### Minimum direct gap and volume per atom of crystals that contain boron: calculated values

Calculations with PBEsol in ABINIT 10.8.3 provided the minimum direct gap and volume per atom of the 13 crystals that contain boron collected in the following table. Of the quantities listed, the mean atomic mass alone is taken from the formula and not from the calculations.

| crystal | minimum direct gap (eV) | mean atomic mass (u) | volume per atom (Å³) |
|---|---|---|---|
| Al3BAs4 (R3m) | 0.36 | 49 | 20.55 |
| ScBN2 (Pmn2_1) | 0.77 | 21 | 8.62 |
| SrSnB2O6 (R-3) | 4.27 | 32 | 11.89 |
| AlB2N3 (P3m1) | 4.03 | 15 | 7.37 |
| Al4InBN6 (P3m1) | 1.24 | 26 | 10.51 |
| InBN2 (R3m) | 0.85 | 38 | 10.43 |
| GaBP2 (R3m) | 1.21 | 36 | 15.68 |
| MgSnB2O6 (R-3) | 3.87 | 26 | 9.63 |
| AlBSbAs (R3m) | 1.15 | 59 | 20.51 |
| AlB3N4 (P3m1) | 4.74 | 14 | 7.01 |
| NaMgBO3 (C2/c) | 3.73 | 18 | 9.97 |
| AlBAs2 (P-4m2) | 0.57 | 47 | 17.99 |
| AlBAsN (R3m) | 0.61 | 32 | 12.35 |

- Among the crystals in the table, Al3BAs4 has the largest volume per atom, at 20.55 Å³, and AlB3N4 has the smallest volume per atom, at 7.01 Å³.
- As a rule, though with some deviations, the crystals whose mean atomic mass is higher are also those whose volume per atom is larger.
- InBN2 and AlBAsN do not follow the tendency. The mean atomic mass is 38 u for InBN2 and 32 u for AlBAsN, so higher for InBN2, while the volume per atom of InBN2 (10.43 Å³) is smaller than that of AlBAsN (12.35 Å³).
- A comparison of averages gives a mean volume per atom of 17.85 Å³ for the 4 crystals that contain arsenic, against 10.12 Å³ for all other entries.